### Table of mean nearest-neighbour distance and density of states near the Fermi level for films with (111) faces

Consider 18 films with (111) faces. For each of them, mean nearest-neighbour distance and density of states near the Fermi level were calculated with PBEsol, using Quantum ESPRESSO, and the results are collected in the table.

| crystal | crystal structure | film | mean nearest-neighbour distance (Å) | DOS within 0.2 eV of the Fermi level (states/eV per atom) |
|---|---|---|---|---|
| Li2Au3Hg3(111) | – | 9 Å, Hg at the surface | 2.7792 | 0.19 |
| Rb2SbBr6(111) | Fm-3m | 12.3 Å | 2.8883 | 0.32 |
| Cu(111) | fcc | 8.2 Å | 2.5035 | 0.33 |
| CoSi2(111) | fluorite | 12.3 Å | 2.2801 | 0.52 |
| V2Ni3Si4(111) | – | 9 Å, V at the surface | 2.3053 | 0.74 |
| MnCr6(111) | – | 11 Å, Mn at the surface | 2.3287 | 0.83 |
| Mo(111) | bcc | 7.2 Å | 2.5671 | 0.95 |
| ScIr3(111) | Cu3Au type | 9.0 Å | 2.7102 | 1.00 |
| Mg3Sc(111) | – | 8 Å, Mg at the surface | 3.1338 | 1.00 |
| Cr(111) | – | 11 Å, Cr at the surface | 2.3247 | 1.00 |
| Nb(111) | bcc | 6.7 Å | 2.6553 | 1.03 |
| NiW3(111) | Cu3Au type | 8.9 Å | 2.6761 | 1.11 |
| Ru(111) | – | 11 Å, Ru at the surface | 2.5983 | 1.24 |
| Zr(111) | fcc | 12.9 Å | 3.0700 | 1.40 |
| Rh(111) | fcc | 8.7 Å | 2.6442 | 1.58 |
| Ti3Au(111) | Cu3Au type | 9.3 Å | 2.8053 | 1.62 |
| Ti2Ni(111) | – | 10 Å, Ti at the surface | 2.4833 | 1.72 |
| Pt(111) | fcc | 20.5 Å | 2.7624 | 1.84 |

Plotted against each other, density of states near the Fermi level and mean nearest-neighbour distance would show no clear trend in this table. Of all entries, Mg3Sc(111) shows the largest mean nearest-neighbour distance (3.1338 Å), while CoSi2(111) shows the smallest (2.2801 Å).